Calculated density of states near the Fermi level, surface energy and work function are given for 11 films with (10-10) faces that contain hafnium. The calculations used PBE and were run in CP2K.

| crystal | crystal structure | film | DOS within 0.2 eV of the Fermi level (states/eV per atom) | surface energy (J/m²) | work function (eV) |
|---|---|---|---|---|---|
| Hf2CO(10-10) | R-3m | 4.7 Å | 0.5 | 2.31 | 3.90 |
| HfN(10-10) | NiAs type | 10.9 Å | 0.4 | 2.12 | 3.72 |
| HfTa2C3(10-10) | P-3m1 | 11.0 Å | 0.3 | 3.82 | 4.49 |
| Hf3CN2(10-10) | P-3m1 | 11.2 Å | 0.2 | 2.71 | 3.85 |
| ZrHf2C3(10-10) | P-3m1 | 8.6 Å | 0.6 | 3.92 | 3.99 |
| ScHf3(10-10) | P6_3/mmc | 11.1 Å | 1.1 | 1.66 | 3.57 |
| HfTi2N3(10-10) | P-3m1 | 5.4 Å | 0.5 | 2.62 | 4.09 |
| Hf(10-10) | hcp | 8.3 Å | 1.3 | 1.90 | 3.94 |
| Hf2NbN3(10-10) | P-3m1 | 5.5 Å | 0.7 | 2.48 | 4.24 |
| Hf2S(10-10) | P6_3/mmc | 5.9 Å | 1.2 | 2.06 | 3.98 |
| ZrHf(10-10) | R-3m | 4.6 Å | 1.8 | 1.67 | 3.85 |

Crystals with a higher density of states near the Fermi level tend to have a lower surface energy, though not in every case. ZrHf2C3(10-10) and HfN(10-10) do not follow this tendency. ZrHf2C3(10-10) has the higher density of states near the Fermi level (0.6 states/eV per atom against 0.4 states/eV per atom), but its surface energy (3.92 J/m²) is higher than that of HfN(10-10) (2.12 J/m²). Of the crystals listed, ZrHf2C3(10-10) has the highest surface energy, at 3.92 J/m², and ScHf3(10-10) the lowest, at 1.66 J/m².